For 12 point defects in crystals that contain silicon, the outward shift of the neighbours and maximum shift of a host atom were calculated with PBEsol, using GPAW 26.7.0. The values are given in the table below.

| crystal | crystal structure | defect | mean outward shift of neighbours (Å) | max. shift of a host atom (Å) |
|---|---|---|---|---|
| SiGeO4 | P2_1/c | Si vacancy, cell of 35 atoms | 0.10 | 0.16 |
| Si | diamond | Si vacancy, cell of 31 atoms | -0.17 | 0.17 |
| SiGeC | P3m1 | Si-on-C antisite (next to 1 Ge and 3 Si), cell of 24 atoms | 0.24 | 0.26 |
| Si5PbC6 | Pm | Si-on-C antisite (site 3 of 6), cell of 24 atoms | 0.22 | 0.27 |
| SrSi2 | P4_332 | Si vacancy, cell of 23 atoms | -0.10 | 0.37 |
| Si2Ge | P3m1 | Si vacancy (site 3 of 8), cell of 35 atoms | -0.37 | 0.40 |
| Si5Ge3 | P3m1 | Ge vacancy (site 2 of 3), cell of 31 atoms | -0.25 | 0.51 |
| Si5Sn3 | P-43m | Si vacancy (next to 4 Si), cell of 31 atoms | -0.59 | 0.59 |
| Si3Ge2 | C2/m | Si vacancy (site 3 of 3), cell of 29 atoms | -0.39 | 0.64 |
| Si3Ge7 | R3m | Si vacancy (site 1 of 3), cell of 29 atoms | -0.39 | 0.68 |
| Si2GeSn | R3m | Sn vacancy, cell of 27 atoms | -0.56 | 0.73 |
| Si9Ge | R3m | Si vacancy (site 7 of 9), cell of 39 atoms | -0.57 | 1.92 |

- For most entries, a larger maximum shift of a host atom is accompanied by a smaller outward shift of the neighbours.
- The Si-on-C antisite in SiGeC and the Si vacancy in SiGeO4 run against this tendency. Although the Si-on-C antisite in SiGeC has the larger maximum shift of a host atom (0.26 Å, compared with 0.16 Å for the Si vacancy in SiGeO4), its outward shift of the neighbours of 0.24 Å is larger than the 0.10 Å of the Si vacancy in SiGeO4.
- The Si-on-C antisite in Si5PbC6 and the Si vacancy in Si constitute a further counterexample. The larger maximum shift of a host atom is obtained for the Si-on-C antisite in Si5PbC6, at 0.27 Å compared with 0.17 Å for the Si vacancy in Si. Nevertheless, the outward shift of the neighbours of the Si-on-C antisite in Si5PbC6 (0.22 Å) is larger than the -0.17 Å calculated for the Si vacancy in Si.
- The Si-on-C antisite in SiGeC is found to have the largest outward shift of the neighbours in the table (0.24 Å), while the Si vacancy in Si5Sn3 has the smallest (-0.59 Å).